For this exercise we took 8 crystals of space group P-43m and calculated their minimum direct gaps with r2SCAN0, using VASP 6.6.1. The results are in the table. As a first step, done beforehand, the crystal structures had been relaxed with PBEsol. We did not calculate the mean atomic mass. It came straight from the formula of each crystal.

```
crystal   mean atomic mass (u)  minimum direct gap (eV)
GaAl3N4                  25.84                      5.8
Sc3GaN4                  32.58                      4.4
Zn3CdS4                  54.60                      4.0
Zn3CdSe4                 78.05                      3.2
Zn3CdTe4                102.37                      3.0
B4AsN3                   20.02                      2.4
GaIn3N4                  58.78                      1.9
Si7Ge                    33.65                      1.7
```

Looking down the minimum direct gap column, we found the largest value for GaAl3N4 (5.8 eV) and the smallest for Si7Ge (1.7 eV). We also compared the minimum direct gap with the mean atomic mass, but in this table the two showed no clear relation.